Crystals of space group P4/mmm and their volume per atom and density

Calculations with SevenNet-l3i5 in SevenNet gave the volume per atom and density of 7 crystals of space group P4/mmm. The table shows the results. Unlike the other columns, the mean atomic mass is not computed. It is fixed by the formula.

```
crystal      volume per atom (Å³)  density (g/cm³)  mean atomic mass (u)
LiMg14SbO16                 10.11            3.721                  22.7
MgCdO2                      12.01            5.834                  42.2
Ba2TiSnO6                   13.89            6.421                  53.7
LuGa5Co                     17.01            8.125                  83.2
GaAuTe2                     25.19            8.601                 130.5
CoRh                        12.51           10.740                  80.9
VWN2                         9.65           11.308                  65.7
```

The lowest density belongs to LiMg14SbO16 (3.721 g/cm³). The highest belongs to VWN2 (11.308 g/cm³). In most cases, a higher density comes with a higher mean atomic mass.

An exception is VWN2. Its density of 11.308 g/cm³ is higher than the 8.125 g/cm³ of LuGa5Co. Its mean atomic mass of 65.7 u is lower than the 83.2 u of LuGa5Co. More room per atom explains why LuGa5Co is less dense than VWN2. The volume per atom is 17.01 Å³ for LuGa5Co and 9.65 Å³ for VWN2. This outweighs the heavier atoms of LuGa5Co. A mean density of 5.325 g/cm³ holds for the 3 crystals that contain oxygen. The other crystals have a mean density of 9.694 g/cm³.